The following table gives the density and mean nearest-neighbour distance of 11 crystals of space group Pn-3m. The values are results of PBE calculations carried out in VASP.

| crystal | density (g/cm³) | mean nearest-neighbour distance (Å) |
|---|---|---|
| Hg3Bi2 | 9.400 | 3.081 |
| Ca3MgSi2 | 1.939 | 3.034 |
| Hg3Sb2 | 8.476 | 2.996 |
| Mg3Sb2 | 3.538 | 2.889 |
| Zn3Bi2 | 7.096 | 2.858 |
| Hg3As2 | 8.762 | 2.849 |
| Hg3P2 | 8.529 | 2.758 |
| Mg3P2 | 2.053 | 2.607 |
| Zn3P2 | 4.602 | 2.473 |
| Hg2O | 9.367 | 2.290 |
| Li2O | 1.366 | 1.807 |

Hg3Bi2 shows the largest mean nearest-neighbour distance in the table (3.081 Å), Li2O the smallest (1.807 Å). The density and the mean nearest-neighbour distance show no evident connection here. Each step down the group gives a higher value of mean nearest-neighbour distance: Hg3P2 2.758 Å, Hg3As2 2.849 Å, Hg3Sb2 2.996 Å, Hg3Bi2 3.081 Å. For Hg3Bi2 and Hg2O the density is nearly equal (9.400 g/cm³, 9.367 g/cm³), while the mean nearest-neighbour distance differs markedly (3.081 Å, 2.290 Å).